The table lists the maximum zone-centre phonon frequency without LO shift and bulk modulus of 6 crystals of two elements. All values were calculated with AM05 in VASP.

```json
[
  {"crystal": "WO3", "structure": "ReO3 type", "max. phonon at Γ, no LO shift (cm⁻¹)": 574, "bulk modulus (GPa)": 246},
  {"crystal": "AlNi", "structure": "CsCl type", "max. phonon at Γ, no LO shift (cm⁻¹)": 309, "bulk modulus (GPa)": 173},
  {"crystal": "HfC", "structure": "rock salt", "max. phonon at Γ, no LO shift (cm⁻¹)": 454, "bulk modulus (GPa)": 256},
  {"crystal": "BaB6", "structure": "Pm-3m", "max. phonon at Γ, no LO shift (cm⁻¹)": 1143, "bulk modulus (GPa)": 149},
  {"crystal": "Co3Pt", "structure": "Cu3Au type", "max. phonon at Γ, no LO shift (cm⁻¹)": 224, "bulk modulus (GPa)": 237},
  {"crystal": "ThNi2", "structure": "cubic Laves", "max. phonon at Γ, no LO shift (cm⁻¹)": 252, "bulk modulus (GPa)": 144}
]
```

Of all crystals in the table, BaB6 has the highest maximum zone-centre phonon frequency without LO shift, at 1143 cm⁻¹. The lowest maximum zone-centre phonon frequency without LO shift belongs to Co3Pt, at 224 cm⁻¹. No clear link between the bulk modulus and the maximum zone-centre phonon frequency without LO shift can be seen here.